## Computed density, volume per atom and formation energy across crystals of four elements

The table lists density, volume per atom and formation energy for 7 crystals of four elements, calculated with PBEsol in VASP. The calculations do not produce the mean atomic mass. The formula determines it.

| crystal | density (g/cm³) | volume per atom (Å³) | formation energy (eV/atom) | mean atomic mass (u) |
|---|---|---|---|---|
| SiGeSn2O8 (Immm) | 6.2 | 10.4 | -1.950 | 38.84 |
| TaW3CN3 (Cm) | 13.4 | 12.2 | -0.177 | 98.31 |
| NbV3C2N2 (Pmm2) | 6.7 | 9.3 | -0.760 | 37.22 |
| Mn2NiAuSb2 (P-62m) | 9.5 | 17.8 | 0.187 | 101.51 |
| Zn4CdSeS4 (R3m) | 4.6 | 20.9 | -0.724 | 58.11 |
| Cd3HgTe2S2 (Cm) | 6.1 | 29.4 | -0.363 | 107.14 |
| MgZnHg2Se4 (C2) | 6.3 | 26.5 | -0.552 | 100.84 |

The highest formation energy belongs to Mn2NiAuSb2 (0.187 eV/atom), the lowest to SiGeSn2O8 (-1.950 eV/atom). Sorting by mean atomic mass roughly sorts by formation energy too: the higher the mean atomic mass, the higher the formation energy, on the whole. Exceptions exist, among them SiGeSn2O8 and NbV3C2N2. The mean atomic mass of SiGeSn2O8 is higher (38.84 u versus 37.22 u), while its formation energy is lower (-1.950 eV/atom versus -0.760 eV/atom).